## Crystals of space group P3m1: band gaps

Here we turn to 8 crystals of space group P3m1. Their band gaps, as calculated with WC in Elk 10.4.9, are listed in the table that follows. All crystal structures had first been relaxed with PBEsol, and the calculations were then carried out on those structures. We should add that the mean atomic mass does not come from the calculations, since it is fixed by the chemical formula alone.

| crystal | band gap (eV) | mean atomic mass (u) |
|---|---|---|
| ScAlInN3 | 1.6 | 38.13 |
| MgCdSe2 | 1.3 | 73.66 |
| MgBeSe2 | 2.5 | 47.81 |
| Al2GaAs2P | 1.2 | 50.75 |
| AlCuAg | 0.0 | 66.13 |
| MgCdTe2 | 1.3 | 97.98 |
| Zn2CdS3 | 1.4 | 56.56 |
| MgCdS2 | 1.9 | 50.21 |

The band gap is largest for MgBeSe2, where it reaches 2.5 eV, and smallest for AlCuAg, where it comes to 0.0 eV. In most cases, a crystal with a larger band gap has a lower mean atomic mass, though this should be read as a tendency rather than a strict rule. MgCdTe2 is one case that doesn't fit. Its band gap of 1.3 eV is larger than the 0.0 eV of AlCuAg. Its mean atomic mass of 97.98 u is higher than the 66.13 u of AlCuAg. The 3 crystals that contain aluminium have a mean band gap of 0.9 eV, while the remaining ones average 1.7 eV. The band gaps obtained with WC generally fall below the measured ones.